This table gives the mean nearest-neighbour distance and minimum direct gap of 7 sheets that contain aluminium. Every value was computed with SCAN using VASP 6.6.1.

```
crystal        mean nearest-neighbour distance (Å)  minimum direct gap (eV)
AlN                                          1.790                    4.124
MgAl2S4                                      2.257                    2.865
BeAl2S4                                      2.228                    2.493
CaAl2S4                                      2.289                    2.334
ZnAl2S4                                      2.250                    2.168
AlGaIn2Te2Se2                                2.570                    1.503
AlGaTl2Te2Se2                                2.546                    1.031
```

In general, a larger minimum direct gap goes with a smaller mean nearest-neighbour distance in this table. Consider MgAl2S4 and BeAl2S4. Although the minimum direct gap of MgAl2S4 is larger (2.865 eV against 2.493 eV), its mean nearest-neighbour distance is larger: 2.257 Å against 2.228 Å. Among all entries, AlN shows the largest minimum direct gap (4.124 eV) and AlGaTl2Te2Se2 the smallest (1.031 eV).